We ran LDA calculations in VASP 6.6.1 on 11 crystals that contain carbon and collected their formation energy and mean nearest-neighbour distance in the table below.

```
crystal	formation energy (eV/atom)	mean nearest-neighbour distance (Å)
GePb2C (P6_3mc)	1.0842	2.4224
Ta4AlGeC2 (P-6m2)	-0.5548	2.3114
Si14SnC (P-42m)	0.1028	2.2239
HfTiNb2C2N2 (P3m1)	-1.2765	2.1774
TaNbC (P3m1)	-0.5847	2.1694
CrAlMoC (P6_3mc)	-0.2127	2.1514
W6C5 (C2/m)	0.0626	2.1329
Ti3Cr3C2N4 (P3m1)	-1.1084	2.0217
SiC (rock salt)	0.4089	2.0096
HfSiC2 (R3m)	-0.0171	1.9536
TiSi2C3 (P3m1)	-0.1213	1.9010
```

The mean nearest-neighbour distance ranges from 1.9010 Å for TiSi2C3 up to 2.4224 Å for GePb2C. Do not look for a trend between the formation energy and the mean nearest-neighbour distance here, because the table does not show one.